Below are band gap and mean nearest-neighbour distance of 13 crystals of space group Fm-3m, calculated with WC using GPAW. Calculations like these don't show whether all of these crystals can be made, and some exist only on paper.

```
crystal,band gap (eV),mean nearest-neighbour distance (Å)
SiF3,3.99,1.7704
GeF3,3.30,1.8688
SnF3,2.67,2.0286
PbF3,1.76,2.1220
BaSrTi2O6,1.81,2.1346
BaSrZr2O6,3.23,2.2482
Rb2CdHgF6,1.65,2.4001
Rb2KBiF6,4.74,2.4952
Ni3Sn,0.00,2.5353
Rb2PdCl6,1.18,2.5787
K2TiCl6,2.05,2.5838
Nb3Ag,0.00,2.8292
Rb2SnBr6,1.14,2.8739
```

Down the group, the band gap goes down step by step (SiF3 3.99 eV, GeF3 3.30 eV, SnF3 2.67 eV, PbF3 1.76 eV). Where the mean nearest-neighbour distance is larger, the band gap is mostly smaller. Rb2KBiF6 and SnF3 go against this: Rb2KBiF6 has the larger mean nearest-neighbour distance (2.4952 Å vs 2.0286 Å), yet its band gap is larger (4.74 eV vs 2.67 eV). Averaged over the 6 crystals that contain fluorine, the band gap is 3.02 eV, against 1.34 eV for the rest. Similar mean nearest-neighbour distance does not mean similar band gap: Rb2KBiF6 and Ni3Sn have 2.4952 Å and 2.5353 Å, but 4.74 eV and 0.00 eV.